### Change in volume per atom and maximum gap near the Fermi level of point defects in crystals that contain iron

PBE calculations in VASP gave the change in volume per atom and maximum gap near the Fermi level listed here for 18 point defects in crystals that contain iron.

| crystal | crystal structure | defect | change in volume (%) | max. gap near the Fermi level (eV) |
|---|---|---|---|---|
| FeH4Cl2O2 | C2/m | 25% N | 0.0 | 0.23 |
| BaHfFe2O6 | R3 | Co-doped, cell of 30 atoms | −0.5 | 0.24 |
| FePCl | Pmn2_1 | 25% S | −5.0 | 0.25 |
| NbAlFe2 | Heusler | Ta-doped, cell of 32 atoms | 0.0 | 0.27 |
| FeS2 | Pa-3 | Mn-doped, cell of 24 atoms | 0.9 | 0.27 |
| GaFe3O6 | R3 | Pb-doped, cell of 40 atoms | 3.4 | 0.35 |
| YFe3B4O12 | R32 | Co-doped, cell of 40 atoms | −1.7 | 0.36 |
| LaFe2BiO6 | R3 | Ni-doped, cell of 30 atoms | −1.4 | 0.40 |
| NbFeSb | half-Heusler | Zr-doped, cell of 24 atoms | 1.1 | 0.43 |
| BiFeO3 | R3c | Mn-doped, cell of 30 atoms | −0.3 | 0.45 |
| AlFe2BiO6 | R3 | Ti-doped, cell of 40 atoms | 0.6 | 0.47 |
| KFeS2 | C2/c | Se-doped, cell of 32 atoms | 1.0 | 0.55 |
| Sr2LaFeO6 | R-3 | Ba-doped, cell of 30 atoms | 1.1 | 0.61 |
| ScFeBi2O6 | R3 | Ni-doped, cell of 40 atoms | −1.3 | 0.61 |
| InFeO3 | R32 | Mn-doped, cell of 40 atoms | −0.2 | 0.63 |
| TiFeO3 | R3c | Pb-doped, cell of 40 atoms | 4.7 | 0.66 |
| ZrFe2PbO6 | R3 | Ba-doped, cell of 40 atoms | 0.8 | 0.85 |
| AlFeBi2O6 | R3 | Sn-doped, cell of 30 atoms | −0.9 | 0.93 |

The largest maximum gap near the Fermi level belongs to Sn-doped AlFeBi2O6 (0.93 eV), the smallest to FeH4Cl2O2 with 25% N (0.23 eV). These data show no clear trend of change in volume per atom with maximum gap near the Fermi level.